## Calculated electron affinity, mean nearest-neighbour distance and band gap for films that contain indium

Here you will find calculated values of the electron affinity, mean nearest-neighbour distance and band gap for 9 films that contain indium. The calculations were done with PBEsol in VASP 6.6.1.

| crystal | crystal structure | film | electron affinity (eV) | mean nearest-neighbour distance (Å) | band gap (eV) |
|---|---|---|---|---|---|
| Al2InPN2(11-20) | P3m1 | 6.9 Å | 4.502 | 1.97 | 0.515 |
| InN(11-20) | wurtzite | 5.3 Å | 4.873 | 2.09 | 0.409 |
| AlGaIn3P5(010) | Imm2 | 8.1 Å | 4.167 | 2.42 | 1.098 |
| Ga3In2P5(11-20) | R3m | 4.0 Å | 3.776 | 2.35 | 1.751 |
| GaInN2(11-20) | – | 7 Å, Ga at the surface | 4.832 | 1.93 | 0.894 |
| In6Sb2AsP3(010) | Cm | 6.5 Å | 4.567 | 2.59 | 0.449 |
| Sc3InN4(11-20) | R-3m | 6.4 Å | 3.084 | 2.09 | 0.940 |
| In2PN(100) | – | 8 Å, P at the surface | 4.432 | 2.21 | 0.853 |
| AlInAs2(11-20) | P3m1 | 6.2 Å | 4.482 | 2.49 | 0.838 |

The largest band gap in the table belongs to Ga3In2P5(11-20), at 1.751 eV. The smallest belongs to InN(11-20), at 0.409 eV. Crystals with a larger band gap mostly have a smaller electron affinity, though not in every case. GaInN2(11-20) and Al2InPN2(11-20) go against this tendency. The band gap of GaInN2(11-20) (0.894 eV) is larger than that of Al2InPN2(11-20) (0.515 eV), yet its electron affinity (4.832 eV) is larger than the electron affinity of Al2InPN2(11-20) (4.502 eV). The mean band gap is 1.248 eV for the 3 crystals that contain gallium and 0.667 eV for all the others.